The table contains 8 crystals that contain tungsten together with their elastic constant C11, elastic constant C44 and bulk modulus, which were calculated with SevenNet-0 in SevenNet.

```
crystal            C11 (GPa)  C44 (GPa)  bulk modulus (GPa)
TiTaW2 (P4mm)         246.33       12.9               200.7
NbW3 (P4/mmm)         365.99       47.9               290.4
Fe8ReW3 (P3m1)        397.92       54.6               258.8
ZrHfW2N4 (P-3m1)      526.84       70.3               384.8
CoW (WC type)         428.78       74.1               348.6
TiCo3Rh3W (P-4m2)     232.86       77.5               208.3
Ta3W2N5 (P-6m2)       467.77       88.2               327.3
Nb2WCN2 (P3m1)        420.02      104.8               268.2
```

When the crystals were compared, those with a higher elastic constant C11 mostly also had a higher bulk modulus. TiTaW2 and TiCo3Rh3W went against this. With 246.33 GPa, TiTaW2 had a higher elastic constant C11 than TiCo3Rh3W, which had 232.86 GPa. Even so, the bulk modulus of TiTaW2, 200.7 GPa, was lower than that of TiCo3Rh3W, 208.3 GPa. The 3 crystals that contain nitrogen had a mean bulk modulus of 326.8 GPa, while the mean for the remaining crystals was 261.4 GPa.